Calculated elastic constant C13, transverse speed of sound and elastic constant C11 of 12 crystals of space group I4/mmm are given below. Method: PET-OMAD-S. Program: UPET.

\begin{tabular}{lrrr}
\hline
crystal & C13 (GPa) & transverse speed of sound (km/s) & C11 (GPa) \\
\hline
KCuO & 15.1 & 2.2 & 66 \\
Ga4Ag3 & 67.2 & 0.9 & 95 \\
Ca4As2O & 28.4 & 3.5 & 128 \\
Ti2Ag & 99.5 & 2.2 & 165 \\
Nb8In & 121.1 & 1.7 & 165 \\
ScCu2Si2 & 91.1 & 3.4 & 192 \\
Mg2HgO3 & 109.0 & 2.6 & 251 \\
Sc3GaN4 & 122.3 & 5.4 & 373 \\
Sc4AlN5 & 102.6 & 6.2 & 425 \\
Re2Si & 235.2 & 2.9 & 451 \\
HfTi2CN2 & 103.4 & 4.5 & 463 \\
Ti2MoCN2 & 102.7 & 4.8 & 492 \\
\hline
\end{tabular}

- The highest transverse speed of sound belongs to Sc4AlN5, at 6.2 km/s. The lowest belongs to Ga4Ag3, at 0.9 km/s.
- In most cases, the higher the elastic constant C11, the higher the transverse speed of sound.
- Mg2HgO3 and Ca4As2O depart from this. The elastic constant C11 of Mg2HgO3 is higher (251 GPa against 128 GPa), but its transverse speed of sound is lower (2.6 km/s against 3.5 km/s).
- The mean transverse speed of sound is 5.2 km/s among the 4 crystals that contain nitrogen and 2.4 km/s among the others.